## Table of mean nearest-neighbour distance and effective electron mass for crystals that contain sulfur

Here are 15 crystals that contain sulfur. The columns show mean nearest-neighbour distance and effective electron mass. These are calculated values. The method is LDA, and the program is SIESTA.

| crystal | mean nearest-neighbour distance (Å) | electron mass (mₑ) |
|---|---|---|
| Cd2SnPb2S5 (R3m) | 2.781 | 0.198 |
| SnSeS (P3m1) | 2.652 | 0.260 |
| GaIn3Se3S (P3m1) | 2.564 | 0.069 |
| Mg5TeSe2S2 (Imm2) | 2.514 | 0.191 |
| CdHgS2 (P-4m2) | 2.514 | 0.042 |
| Al3GaIn4Se5S3 (Pm) | 2.449 | 0.426 |
| AlInS3 (R32) | 2.440 | 0.128 |
| Zn6Se5S (P3m1) | 2.380 | 0.115 |
| CdZnS2 (P6_3mc) | 2.360 | 0.143 |
| Zn5HgS6 (Pm) | 2.326 | 0.144 |
| Ga2Cu2TeS3 (C2) | 2.305 | 0.118 |
| Zn7SeS6 (Imm2) | 2.297 | 0.159 |
| LiAlS2 (I-42d) | 2.287 | 0.407 |
| GaCuSeS (Cc) | 2.286 | 0.096 |
| Pb3SO6 (Cmcm) | 1.891 | 0.690 |

Cd2SnPb2S5 has the largest mean nearest-neighbour distance in the table, at 2.781 Å. Pb3SO6 has the smallest, at 1.891 Å. Compare the effective electron mass with the mean nearest-neighbour distance. No clear pattern appears.

Keep one limit in mind. The calculations do not show which crystals can be made. Some exist only in theory.